Using the unnamed code with r2SCAN+D3(BJ)-ATM, we computed the band gap, density and elastic constant C44 of 17 crystals of two elements. The table summarizes the results. Mean atomic masses come from the chemical formulas, not from the calculations.

```
crystal,structure,band gap (eV),mean atomic mass (u),density (g/cm³),C44 (GPa)
SiO2,rutile,6.596,20,4.291,260.36
ZrC,rock salt,0.000,52,6.601,166.82
Al2O3,R-3c,7.212,20,4.009,153.26
VO2,rutile,0.000,28,4.746,133.11
ZrN,rock salt,0.000,53,7.292,130.21
IrO2,rutile,0.000,75,11.744,116.74
HfO2,rutile,4.546,70,9.312,109.66
SnO2,rutile,1.824,50,6.937,100.43
RuSe2,Pa-3,0.495,86,8.161,86.33
InP,zinc blende,1.092,73,4.750,46.24
AlP,wurtzite,2.292,29,2.363,40.88
InAs,zinc blende,0.148,95,5.594,38.93
AlAs,wurtzite,2.131,51,3.737,35.73
MgTe,rock salt,1.007,76,4.874,34.91
InSe,R3m,0.839,97,5.408,8.59
GaSe,P6_3/mmc,1.508,74,4.984,7.86
GaTe,P6_3/mmc,0.599,99,5.337,7.70
```

The highest elastic constant C44 in the table belongs to SiO2 (260.36 GPa), the lowest to GaTe (7.70 GPa). As the elastic constant C44 rises, the mean atomic mass mostly drops, though not in every case.

IrO2 runs against this trend: its elastic constant C44 is higher than that of AlAs (116.74 GPa against 35.73 GPa), yet its mean atomic mass, at 75 u, is higher than the 51 u of AlAs. Taken as a group, the 6 crystals that contain oxygen have a mean elastic constant C44 of 145.59 GPa, while the others have one of 54.93 GPa.